## Calculated maximum shift of a host atom, maximum gap near the Fermi level and maximum atomic spin moment of point defects in crystals that contain aluminium

The table lists the maximum shift of a host atom, maximum gap near the Fermi level and maximum atomic spin moment of 7 point defects in crystals that contain aluminium, calculated with PBE in VASP 6.6.1.

| crystal | crystal structure | defect | max. shift of a host atom (Å) | max. gap near the Fermi level (eV) | max. spin moment of an atom (μB) |
|---|---|---|---|---|---|
| AlGaCu2O4 | P-3m1 | Cu-on-Al antisite, cell of 32 atoms | 0.095 | 0.626 | 0.75 |
| Al2Ga3InN6 | Cm | Al vacancy (site 1 of 2), cell of 35 atoms | 0.309 | 1.002 | 0.44 |
| InAlN2 | Pmc2_1 | In vacancy, cell of 31 atoms | 0.252 | 0.695 | 0.43 |
| AlInCdO4 | R3m | Cd vacancy, cell of 27 atoms | 0.127 | 1.135 | 0.34 |
| Al5GaN6 | R3 | N vacancy (site 4 of 4), cell of 47 atoms | 0.075 | 2.630 | 0.18 |
| AlSb | Cmc2_1 | Sb vacancy, +1.2% biaxial strain in the (11-20) plane, cell of 31 atoms | 0.760 | 0.410 | 0.10 |
| AlN | wurtzite | N vacancy, cell of 47 atoms | 0.082 | 2.862 | 0.09 |

A larger maximum gap near the Fermi level is, as a rule, accompanied by a smaller maximum shift of a host atom. The tendency does not hold for the Al vacancy in Al2Ga3InN6 and the Cu-on-Al antisite in AlGaCu2O4. Although the maximum gap near the Fermi level of the Al vacancy in Al2Ga3InN6, 1.002 eV, is larger than that of the Cu-on-Al antisite in AlGaCu2O4, 0.626 eV, its maximum shift of a host atom of 0.309 Å is larger than the 0.095 Å of the Cu-on-Al antisite in AlGaCu2O4. The Sb vacancy in AlSb has the largest maximum shift of a host atom, 0.760 Å, while the N vacancy in Al5GaN6 has the smallest, 0.075 Å.